## Results for crystals that contain iodine: elastic constant C12, elastic constant C13, maximum zone-centre phonon frequency without LO shift and elastic constant C33

For each of 7 crystals that contain iodine, the table gives the elastic constant C12, elastic constant C13, maximum zone-centre phonon frequency without LO shift and elastic constant C33 as calculated with vdW-DF-cx in SIESTA.

| crystal | structure | C12 (GPa) | C13 (GPa) | max. phonon at Γ, no LO shift (cm⁻¹) | C33 (GPa) |
|---|---|---|---|---|---|
| Cd2I3Cl | R-3m | 16.06 | 9 | 181 | 21 |
| Mg2PI | R3m | 32.44 | 10 | 396 | 35 |
| YI | P-3m1 | 25.27 | 10 | 205 | 45 |
| K5ICl4 | R-3m | 8.47 | 13 | 192 | 22 |
| Hg2PI | R3m | 40.80 | 15 | 302 | 48 |
| Zn2IN | P3m1 | 49.18 | 15 | 578 | 74 |
| Ni2PI | P-6m2 | 98.54 | 74 | 309 | 136 |

Crystals with a higher elastic constant C12 mostly have a higher maximum zone-centre phonon frequency without LO shift as well. Against this trend, Cd2I3Cl has a maximum zone-centre phonon frequency without LO shift of 181 cm⁻¹, which is lower than the 192 cm⁻¹ of K5ICl4, although its elastic constant C12 of 16.06 GPa is higher than the 8.47 GPa of K5ICl4. The maximum zone-centre phonon frequency without LO shift is highest for Zn2IN (578 cm⁻¹) and lowest for Cd2I3Cl (181 cm⁻¹).